Minimum direct gap and ionisation energy for a set of films that contain zinc

The minimum direct gap and ionisation energy shown below were computed for 13 films that contain zinc using LAK in VASP 6.6.1. All calculations start from crystal structures that were first relaxed with r2SCAN.

| crystal | crystal structure | film | minimum direct gap (eV) | ionisation energy (eV) |
|---|---|---|---|---|
| Zn2BeS3(11-20) | P3m1 | 5.5 Å | 3.4 | 6.6 |
| ZnBeHgTe3(010) | Cm | 8.5 Å | 2.0 | 5.3 |
| ZnHgTeSe(11-20) | P3m1 | 6.5 Å | 1.7 | 5.7 |
| ZnHgS2(11-20) | R3m | 7.9 Å | 1.9 | 6.2 |
| Zn2AgBO4(100) | I-42m | 11.8 Å | 1.1 | 6.7 |
| Zn2BeTeS2(010) | Imm2 | 7.8 Å | 2.1 | 5.0 |
| MgZn2O3(010) | Imm2 | 19.4 Å | 2.2 | 6.4 |
| ZnO(110) | rock salt | 9.1 Å | 0.5 | 5.4 |
| ZnS(10-10) | P6_3mc | 10.9 Å | 1.7 | 5.4 |
| ZnHgSeS(11-20) | P3m1 | 8.1 Å | 1.9 | 6.2 |
| ZnTe(110) | zinc blende | 8.6 Å | 2.4 | 5.4 |
| Mg5ZnO6(010) | Cmmm | 19.0 Å | 4.2 | 4.5 |
| ZnHgSe2(11-20) | P3m1 | 8.3 Å | 1.7 | 5.9 |

For these crystals, the minimum direct gap and the ionisation energy appear to vary independently of one another.